Below are the minimum optical phonon frequency and mean nearest-neighbour distance of 8 crystals of space group I-4m2 that contain oxygen. The calculations used rigid-ion Morse as implemented in LAMMPS.

\begin{tabular}{lrr}
\hline
crystal & min. optical phonon at Γ (cm⁻¹) & mean nearest-neighbour distance (Å) \\
\hline
MgZn4O5 & 92.7 & 1.966 \\
MgZn2O3 & 139.7 & 1.968 \\
SnSiO4 & 43.4 & 1.840 \\
CaZn2O3 & 102.3 & 2.026 \\
SiGeO4 & 250.6 & 1.815 \\
Zr2TiSiO8 & 99.7 & 1.751 \\
Zr2SiSnO8 & -79.9 & 1.805 \\
Li2MgZrO4 & -154.7 & 2.090 \\
\hline
\end{tabular}

The mean nearest-neighbour distance does not follow the minimum optical phonon frequency in any clear way here. For the 3 entries that contain zirconium, the mean minimum optical phonon frequency comes to −45.0 cm⁻¹. The other entries average 125.7 cm⁻¹. SiGeO4 has the highest minimum optical phonon frequency in the table, 250.6 cm⁻¹, and Li2MgZrO4 has the lowest minimum optical phonon frequency, −154.7 cm⁻¹. Read a negative phonon frequency in this table as an imaginary one. An imaginary frequency means that this form of the structure is not stable.